# Table of band gap and mean nearest-neighbour distance for crystals of space group Cmcm that contain sulfur

Below are 8 crystals of space group Cmcm that contain sulfur with their band gap and mean nearest-neighbour distance. Every value comes from a PBEsol calculation in VASP.

| crystal | band gap (eV) | mean nearest-neighbour distance (Å) |
|---|---|---|
| FeHS2 | 0.0 | 1.9184 |
| TiHS2 | 0.0 | 2.0084 |
| TaSbS5 | 0.0 | 2.3541 |
| SrLuCuS3 | 1.2 | 2.4691 |
| SrCuBiS3 | 1.6 | 2.5324 |
| KAuS | 1.9 | 2.6002 |
| BaCaSO | 2.0 | 2.4953 |
| BaMg2S3 | 2.7 | 2.5402 |

With almost equal mean nearest-neighbour distances (2.5324 Å and 2.5402 Å), SrCuBiS3 and BaMg2S3 still differ clearly in band gap, at 1.6 eV and 2.7 eV. Crystals with a larger mean nearest-neighbour distance mostly have a larger band gap as well. The tendency does not hold for SrCuBiS3 and BaCaSO. The mean nearest-neighbour distance of SrCuBiS3 is larger (2.5324 Å against 2.4953 Å), but its band gap is smaller (1.6 eV against 2.0 eV).